### The change in volume per atom, substitution energy and distance to the site's neighbours of palladium-doped crystals that contain copper

For 10 palladium-doped crystals that contain copper, we calculated the change in volume per atom, substitution energy and distance to the site's neighbours with PET-OMat-S, using UPET 0.3.1, and gathered the results in the table.

```
crystal	crystal structure	defect	change in volume (%)	substitution energy (eV)	mean distance to neighbours (Å)
Al6CuAg	Pmmm	Pd-doped, cell of 32 atoms	0.348	-1.290	2.7842
CuPt7	Fm-3m	Pd-doped, cell of 32 atoms	-0.126	-0.022	2.7754
AlCu	R-3m	Pd-doped, cell of 32 atoms	0.620	-1.216	2.7161
Al4CoCu2Ir	Cmm2	Pd-doped, cell of 32 atoms	0.810	-0.912	2.6954
Al3CuPt	P3m1	Pd-doped, +2% biaxial strain in the (0001) plane, cell of 45 atoms	-0.042	0.581	2.6867
Cu3Au	Cu3Au type	Pd-doped, cell of 32 atoms	-0.584	-0.280	2.6397
GaCuTe2	R3m	Pd-doped, cell of 28 atoms	0.717	0.014	2.6345
AlNiCuRu	F-43m	Pd-doped, cell of 32 atoms	1.381	0.098	2.6260
CoCu	NiAs type	Pd-doped, cell of 36 atoms	1.052	-0.145	2.5608
Cu2ZnSnSe4	I-4	Pd-doped, cell of 32 atoms	-1.905	1.266	2.4859
```

- Look down the table and a trend appears: crystals whose distance to the site's neighbours is larger usually have a substitution energy that is lower.
- The trend does not hold for Pd-doped Al3CuPt and Pd-doped CoCu. With 2.6867 Å against 2.5608 Å, Pd-doped Al3CuPt is the one whose distance to the site's neighbours is larger, but its substitution energy is higher (0.581 eV against -0.145 eV).
- A further case involves Pd-doped CuPt7 and Pd-doped Al4CoCu2Ir: although Pd-doped CuPt7 has the larger distance to the site's neighbours, 2.7754 Å to the 2.6954 Å of Pd-doped Al4CoCu2Ir, the substitution energy of Pd-doped CuPt7 is higher, -0.022 eV against -0.912 eV.
- No crystal in the table exceeds the substitution energy of Pd-doped Cu2ZnSnSe4, at 1.266 eV, and none falls below that of Pd-doped Al6CuAg, at -1.290 eV.

The defect energies are for neutral defects, with atoms exchanged with the pure elements.